Data set of density and mean nearest-neighbour distance for crystals that contain tin

The density and mean nearest-neighbour distance given here for 11 crystals that contain tin were obtained by calculation, using PBEsol as implemented in Quantum ESPRESSO. Unlike the other columns, the mean atomic mass was not calculated but taken from the formula of each crystal.

```
crystal               density (g/cm³)  mean atomic mass (u)  mean nearest-neighbour distance (Å)
CdSn3Pb2Te6 (P4/mmm)            7.351                137.38                                3.084
PtSn4 (Ccce)                    9.513                133.98                                2.788
Sn4Te3Se (Pm-3m)                6.550                117.08                                3.096
HfSn3Se8 (I-42m)                6.481                 97.20                                2.637
SiSn3 (P-4m2)                   5.215                 96.05                                2.672
GeSn2S3 (P-3m1)                 5.110                 67.70                                2.780
Si6Ge7Sn (R3m)                  4.260                 56.83                                2.408
GeSnC2 (P-4m2)                  6.469                 53.84                                2.046
NaCuSnN2 (P-4m2)                4.999                 46.65                                2.240
Mg2GeSnO6 (R3)                  5.374                 33.59                                1.955
Si4SnC5 (R3m)                   4.238                 29.11                                1.901
```

In most cases, a crystal whose mean atomic mass is higher also has a density that is higher, although there are exceptions. Not every pair follows the trend. Si6Ge7Sn, whose mean atomic mass is higher than that of Mg2GeSnO6 (56.83 u versus 33.59 u), has a density of 4.260 g/cm³, which is lower than the 5.374 g/cm³ found for Mg2GeSnO6.

Si6Ge7Sn is less dense than Mg2GeSnO6 even though its atoms are heavier. The reason is that they take up more room, with a volume per atom of 22.2 Å³ against 10.4 Å³. The highest density in the table belongs to PtSn4, at 9.513 g/cm³. The lowest belongs to Si4SnC5, at 4.238 g/cm³. Averaged over the 3 crystals that contain silicon, the density is 4.571 g/cm³. For the remaining crystals the mean is 6.481 g/cm³.